Computed band gaps of crystals that contain silicon

For 15 crystals that contain silicon, the band gaps were computed at the GLLB-SC level with GPAW 26.7.0. The values are given in the table. The geometries were taken from an earlier relaxation with PBE. The column for mean atomic mass followed from the composition alone and did not depend on the calculations.

| crystal | mean atomic mass (u) | band gap (eV) |
|---|---|---|
| ZrHfSi2O8 (I-4) | 38 | 7.454 |
| ZrSiO4 (I4_1/a) | 31 | 7.375 |
| Si3N4 (I-43d) | 20 | 6.821 |
| MgSiN2 (Pna2_1) | 20 | 6.498 |
| Si3SnO8 (P3) | 28 | 6.415 |
| SiGeO4 (I4_1md) | 27 | 4.854 |
| Ge2SiN4 (Imma) | 33 | 3.917 |
| SiGe3O8 (P2/m) | 31 | 3.785 |
| HfSiGe3SnN8 (Pm) | 47 | 2.852 |
| K2BaSi4 (Ima2) | 47 | 2.348 |
| MgSiAs2 (I-42d) | 51 | 2.309 |
| Sr2Si (Pnma) | 68 | 1.303 |
| SiGe (Pmm2) | 50 | 0.946 |
| SiGe (wurtzite) | 50 | 0.807 |
| Si3Ge (P3m1) | 39 | 0.449 |

The mean atomic mass tended to fall as the band gap rose. The comparison of ZrHfSi2O8 with SiGeO4 ran counter to this: a band gap of 7.454 eV against 4.854 eV came with a mean atomic mass of 38 u against 27 u, so the mean atomic mass of ZrHfSi2O8 was higher.